Computed Poisson's ratio, elastic constant C33 and effective electron mass of selected crystals of space group P4/mmm

The table lists the Poisson's ratio, elastic constant C33 and effective electron mass of 9 crystals of space group P4/mmm, calculated with PBEsol in VASP.

| crystal | Poisson's ratio | C33 (GPa) | electron mass (mₑ) |
|---|---|---|---|
| LaSc2S4I | 0.38 | 71 | 0.760 |
| SrZrAl2O6 | 0.22 | 381 | 0.587 |
| SrHfAl2O6 | 0.22 | 384 | 0.546 |
| K2IBr | 0.28 | 32 | 0.348 |
| Rb2NaAuO | 0.25 | 54 | 0.333 |
| Sc2AlGaN4 | 0.21 | 374 | 0.292 |
| YBi2ClO4 | 0.28 | 92 | 0.250 |
| LuBi2ClO4 | 0.28 | 95 | 0.246 |
| SrSn2PbO6 | 0.26 | 300 | 0.234 |

In most cases the Poisson's ratio is lower where the elastic constant C33 is higher. Compared with Rb2NaAuO, LuBi2ClO4 has a higher elastic constant C33 (95 GPa against 54 GPa), while its Poisson's ratio is higher (0.28 against 0.25). A further deviation occurs for LaSc2S4I and K2IBr. With elastic constant C33 values of 71 GPa and 32 GPa, LaSc2S4I has the higher elastic constant C33, yet its Poisson's ratio (0.38) is higher than that of K2IBr (0.28). SrHfAl2O6 has the highest elastic constant C33 in the table (384 GPa), and K2IBr has the lowest elastic constant C33 (32 GPa).